# Maximum atomic spin moment and maximum gap near the Fermi level of point defects in crystals that contain nitrogen

Calculated maximum atomic spin moment and maximum gap near the Fermi level of 6 point defects in crystals that contain nitrogen. Method r2SCAN, program VASP 6.6.1. Crystal structures relaxed with PBEsol before these calculations.

| crystal | crystal structure | defect | max. spin moment of an atom (μB) | max. gap near the Fermi level (eV) |
|---|---|---|---|---|
| AlBN2 | P3m1 | Al vacancy, −1% biaxial strain in the (0001) plane, cell of 35 atoms | 0.56 | 3.361 |
| Si3N4 | P31c | N vacancy (site 4 of 4), cell of 27 atoms | 0.12 | 2.974 |
| SiGe3N4O2 | P1 | N vacancy (site 1 of 4), cell of 29 atoms | 0.27 | 1.535 |
| AlN | wurtzite | Al vacancy, cell of 35 atoms | 0.46 | 3.295 |
| HfGe5N8 | I-4 | N vacancy (next to 3 Ge), cell of 27 atoms | 0.20 | 0.592 |
| Li2SnN2 | P-3m1 | Sn vacancy, cell of 44 atoms | 0.39 | 1.710 |

The Al vacancy in AlBN2 has the largest maximum gap near the Fermi level (3.361 eV), and the N vacancy in HfGe5N8 has the smallest maximum gap near the Fermi level (0.592 eV). Mostly, a crystal with a larger maximum atomic spin moment also has a larger maximum gap near the Fermi level. For the N vacancy in SiGe3N4O2 the maximum atomic spin moment is larger than for the N vacancy in Si3N4 (0.27 μB, 0.12 μB), but the maximum gap near the Fermi level is smaller (1.535 eV, 2.974 eV).